### Results for crystals of space group Pm-3m: volume per atom and density

For 17 crystals of space group Pm-3m I calculated the volume per atom and density with MS2, using GPAW, and the following table sets out the results. The column with the mean atomic mass needs no calculation, since the formula already fixes it.

| crystal | volume per atom (Å³) | mean atomic mass (u) | density (g/cm³) |
|---|---|---|---|
| Na4HI3 | 30.784 | 59.2 | 3.19 |
| SrP6 | 29.376 | 39.1 | 2.21 |
| CaP6 | 28.666 | 32.3 | 1.87 |
| In | 26.957 | 114.8 | 7.07 |
| Ca3PbO | 22.804 | 68.7 | 5.00 |
| Ca3SnO | 22.531 | 51.0 | 3.76 |
| Na4H3I | 22.303 | 27.7 | 2.06 |
| Ca3SiO | 20.832 | 32.9 | 2.62 |
| Ge | 18.839 | 72.6 | 6.40 |
| Ga4C | 15.990 | 58.2 | 6.04 |
| Na3LiH4 | 12.300 | 10.0 | 1.35 |
| SrB6 | 10.421 | 21.8 | 3.47 |
| LaB6 | 10.102 | 29.1 | 4.79 |
| CaB6 | 10.075 | 15.0 | 2.47 |
| YB6 | 9.705 | 22.0 | 3.76 |
| NaLi3H4 | 9.539 | 6.0 | 1.04 |
| CaC6 | 8.941 | 16.0 | 2.98 |

As a rough rule, the larger the volume per atom, the higher the mean atomic mass, with some exceptions. Not every pair fits. For CaP6 and Ge the volume per atom is 28.666 Å³ and 18.839 Å³, the mean atomic mass 32.3 u and 72.6 u, so CaP6 has the lower mean atomic mass in spite of its larger volume per atom. At one end of the range in volume per atom stands Na4HI3 with 30.784 Å³, at the other CaC6 with 8.941 Å³.